What follows is a table of 6 crystals of space group Fd-3m together with their density, transverse speed of sound, volume per atom and elastic constant C12. The values are not measured but calculated, using PBE as implemented in GPAW.

```
crystal   density (g/cm³)  transverse speed of sound (km/s)  volume per atom (Å³)  C12 (GPa)
Si3N4                 3.9                              7.91                  8.51     184.48
Ge3N4                 6.3                              5.04                 10.29     152.45
Ta2Zn2O7              7.4                              3.13                 12.38      82.38
Sn3N4                 7.2                              3.64                 13.52     120.92
Sr2Ta2O7              7.0                              3.72                 14.07      99.28
Ba2Ta2O7              7.5                              3.42                 15.13     107.13
```

A tendency can be seen between the two properties, in that a higher elastic constant C12 usually comes with a higher transverse speed of sound. A departure from this tendency is seen for Sn3N4 and Sr2Ta2O7. Of the two, Sn3N4 has the higher elastic constant C12, 120.92 GPa compared with 99.28 GPa, whereas its transverse speed of sound, 3.64 km/s, is lower than the 3.72 km/s of Sr2Ta2O7.

The series Si3N4 184.48 GPa, Ge3N4 152.45 GPa, Sn3N4 120.92 GPa differs only in one element, taken from successively lower rows of the same group, and the elastic constant C12 drops at every step. The elastic constants C12 range from 82.38 GPa for Ta2Zn2O7 up to 184.48 GPa for Si3N4. Averaged over the 3 crystals that contain tantalum, the elastic constant C12 comes to 96.26 GPa, compared with 152.62 GPa for the remainder.